Calculated Poisson's ratio and formation energy of crystals of three elements

Poisson's ratio and formation energy, calculated with optB88-vdW in CP2K 2026.2, for 10 crystals of three elements. Values are below.

```
crystal          Poisson's ratio  formation energy (eV/atom)
Bi2Te2Se (R-3m)            0.252                     −0.3383
Sc2Te2Se (R-3m)            0.242                     −1.5015
ZrHfCl8 (P2)               0.268                     −2.1325
Pt4Se5S3 (P3m1)            0.234                     −0.4278
ZrSeS (P3m1)               0.231                     −1.6220
AgAsN2 (I-42d)             0.349                      0.5505
Hf2SnS6 (C2/m)             0.249                     −1.3782
InAlN2 (P3m1)              0.285                     −0.7678
GeSeS (P3m1)               0.286                     −0.1985
TaVMo (P3m1)               0.362                     −0.0703
```

For Poisson's ratio, TaVMo is at the top with 0.362 and ZrSeS at the bottom with 0.231. Crystals with a higher Poisson's ratio mostly have a higher formation energy too. Not without exceptions.

Not all pairs follow. For ZrHfCl8, Poisson's ratio is 0.268 and formation energy is −2.1325 eV/atom. For Pt4Se5S3, Poisson's ratio is 0.234 and formation energy is −0.4278 eV/atom. So the higher Poisson's ratio comes with the lower formation energy here. Of these crystals, 5 contain selenium. Their Poisson's ratios average 0.249, against 0.303 for the others. Close in Poisson's ratio, not in formation energy. Pt4Se5S3: 0.234 and −0.4278 eV/atom. ZrSeS: 0.231 and −1.6220 eV/atom.